The table lists the mean nearest-neighbour distance and maximum zone-centre phonon frequency without LO shift of 13 crystals of space group I4mm, calculated with CHGNet 0.3.0 in the chgnet package.

```
crystal,mean nearest-neighbour distance (Å),"max. phonon at Γ, no LO shift (cm⁻¹)"
Sr3ZrHfO7,2.21,676
Sr3HfSnO7,2.19,675
SrVInO4,2.07,463
LaScCdO4,2.05,725
LaScCuO4,1.99,752
NbMoO5,1.90,887
ZrWO5,1.90,967
WPbO5,1.89,933
WSnO5,1.89,930
TiWO5,1.87,1005
VWO5,1.86,1009
WGeO5,1.83,1037
WSiO5,1.73,1198
```

Where the maximum zone-centre phonon frequency without LO shift is higher, the mean nearest-neighbour distance is usually smaller. Take Sr3ZrHfO7 and SrVInO4. The maximum zone-centre phonon frequency without LO shift of Sr3ZrHfO7 is higher, 676 cm⁻¹ against 463 cm⁻¹, but its mean nearest-neighbour distance, 2.21 Å, is larger than that of SrVInO4, 2.07 Å.

Another counterexample is ZrWO5, whose maximum zone-centre phonon frequency without LO shift is higher than that of WSnO5 (967 cm⁻¹ against 930 cm⁻¹), while its mean nearest-neighbour distance, at 1.90 Å, is larger than the 1.89 Å of WSnO5. Sr3ZrHfO7 shows the largest mean nearest-neighbour distance in the table (2.21 Å), while WSiO5 shows the smallest mean nearest-neighbour distance (1.73 Å).